For 6 crystals of three elements I calculated the minimum direct gaps with BLYP, running the calculations in VASP 6.6.1. The table lists the results. The structures used here had already been relaxed with PBE. The column with the mean atomic mass comes from the formulas, not from the calculations.

| crystal | structure | minimum direct gap (eV) | mean atomic mass (u) |
|---|---|---|---|
| GaPO4 | C222_1 | 4.381 | 27.45 |
| MgZnO2 | P3m1 | 1.905 | 30.42 |
| In2Ge2O7 | C2/m | 1.806 | 44.26 |
| CaMnO2 | I4_1/amd | 1.353 | 31.75 |
| OsAsP | Pmn2_1 | 1.039 | 98.71 |
| YScN2 | P4/mmm | 0.186 | 40.47 |

The minimum direct gap is largest for GaPO4, at 4.381 eV, and smallest for YScN2, at 0.186 eV. The mean atomic mass and the minimum direct gap tend to run against each other: where the mean atomic mass is higher, the minimum direct gap is mostly smaller. Against this tendency, the minimum direct gap of In2Ge2O7 (1.806 eV) is larger than that of CaMnO2 (1.353 eV), although In2Ge2O7 has a higher mean atomic mass (44.26 u against 31.75 u).